Table of maximum atomic spin moment and density of states near the Fermi level for point defects in crystals that contain vanadium

The table below lists the maximum atomic spin moment and density of states near the Fermi level of 6 point defects in crystals that contain vanadium, calculated with r2SCAN in GPAW 26.7.0. All structures were relaxed with PBEsol before these calculations were carried out.

```json
[
  {"crystal": "VO2", "crystal structure": "P4_2/mnm", "defect": "25% Co", "max. spin moment of an atom (μB)": 0.78, "DOS within 0.4 eV of the Fermi level (states/eV per atom)": 0.35},
  {"crystal": "Mg2VO4", "crystal structure": "spinel", "defect": "As-doped, cell of 28 atoms", "max. spin moment of an atom (μB)": 1.21, "DOS within 0.4 eV of the Fermi level (states/eV per atom)": 0.23},
  {"crystal": "ZrVCoSi2", "crystal structure": "I-4m2", "defect": "25% Ge", "max. spin moment of an atom (μB)": 1.23, "DOS within 0.4 eV of the Fermi level (states/eV per atom)": 0.54},
  {"crystal": "TiVBe4", "crystal structure": "F-43m", "defect": "25% Zr", "max. spin moment of an atom (μB)": 1.79, "DOS within 0.4 eV of the Fermi level (states/eV per atom)": 0.35},
  {"crystal": "VGe3", "crystal structure": "Pm-3n", "defect": "V vacancy, cell of 31 atoms", "max. spin moment of an atom (μB)": 1.79, "DOS within 0.4 eV of the Fermi level (states/eV per atom)": 0.51},
  {"crystal": "VIr3", "crystal structure": "Cu3Au type", "defect": "Mn-doped, cell of 32 atoms", "max. spin moment of an atom (μB)": 3.50, "DOS within 0.4 eV of the Fermi level (states/eV per atom)": 0.59}
]
```

Where a crystal has a higher density of states near the Fermi level than another, its maximum atomic spin moment is in most cases larger as well. An exception is found for ZrVCoSi2 with 25% Ge and TiVBe4 with 25% Zr: ZrVCoSi2 with 25% Ge has the higher density of states near the Fermi level of the two (0.54 states/eV per atom against 0.35 states/eV per atom), yet its maximum atomic spin moment is smaller (1.23 μB against 1.79 μB). In terms of density of states near the Fermi level, Mn-doped VIr3 comes out on top with 0.59 states/eV per atom, and As-doped Mg2VO4 at the bottom with 0.23 states/eV per atom.